The following table gives calculated width of the top valence band and band gap for 13 crystals that contain calcium. The calculations used PBEsol as implemented in the unnamed code.

```
crystal                     top valence band width (eV)  band gap (eV)
CaZrF6 (Fm-3m)                                      0.2            7.0
CaMg2Bi2 (P-3m1)                                    2.1            0.5
CaO (rock salt)                                     1.3            3.5
CaSe (rock salt)                                    1.8            1.9
CaSnF6 (Fm-3m)                                      0.2            5.7
CaSnF6 (R-3)                                        0.1            5.7
Ca3SbN (Pm-3m)                                      2.1            0.3
CaF2 (Pmc2_1)                                       0.7            6.3
CaCd2P2 (P-3m1)                                     2.1            0.9
CaC2 (C2/c)                                         0.7            1.7
CaO (P6_3/mmc)                                      1.3            3.1
CaTiO3 (cubic perovskite)                           1.1            1.9
CaHfSe3 (cubic perovskite)                          1.4            0.1
```

Where the band gap is larger, the width of the top valence band is usually smaller. Take CaO (rock salt) and CaC2. The band gap of CaO (rock salt) is larger, 3.5 eV against 1.7 eV, but its width of the top valence band, 1.3 eV, is larger than that of CaC2, 0.7 eV. A mean band gap of 6.2 eV applies to the 4 crystals that contain fluorine, while the rest average 1.5 eV. The band gap is largest for CaZrF6, with 7.0 eV, and smallest for CaHfSe3, with 0.1 eV.